The surface energy and mean nearest-neighbour distance given here for 9 films that contain aluminium are computed values. They come from PET-MAD-S 1.6 calculations carried out with UPET 0.3.1.

\begin{tabular}{lrrrr}
\hline
crystal & crystal structure & film & surface energy (J/m²) & mean nearest-neighbour distance (Å) \\
\hline
Al5SbAs3P(11-20) & R3m & 8.1 Å & 0.752 & 2.43 \\
AlGaInP3(11-20) & P3m1 & 5.9 Å & 0.871 & 2.37 \\
AlGaPN(11-20) & R3m & 8.6 Å & 0.510 & 1.93 \\
AlGa2In2As5(11-20) & R3m & 6.3 Å & 0.671 & 2.50 \\
AlAg(11-20) & WC type & 10.2 Å & 1.048 & 2.73 \\
Al5P3N2(11-20) & R3m & 3.6 Å & 0.378 & 2.05 \\
Al2GaAs3(010) & Imm2 & 6.1 Å & 0.905 & 2.44 \\
Ti4Al3(0001) & P6\_3/m & 6.7 Å & 1.835 & 2.74 \\
SrAlGa(11-20) & P-6m2 & 4.4 Å & 0.946 & 2.73 \\
\hline
\end{tabular}

Crystals with a higher surface energy tend to have a larger mean nearest-neighbour distance. The trend is not strict. The trend does not hold for AlGaInP3(11-20) and AlGa2In2As5(11-20). AlGaInP3(11-20) has a higher surface energy than AlGa2In2As5(11-20) (0.871 J/m² and 0.671 J/m²). Its mean nearest-neighbour distance of 2.37 Å is still smaller than the 2.50 Å of AlGa2In2As5(11-20).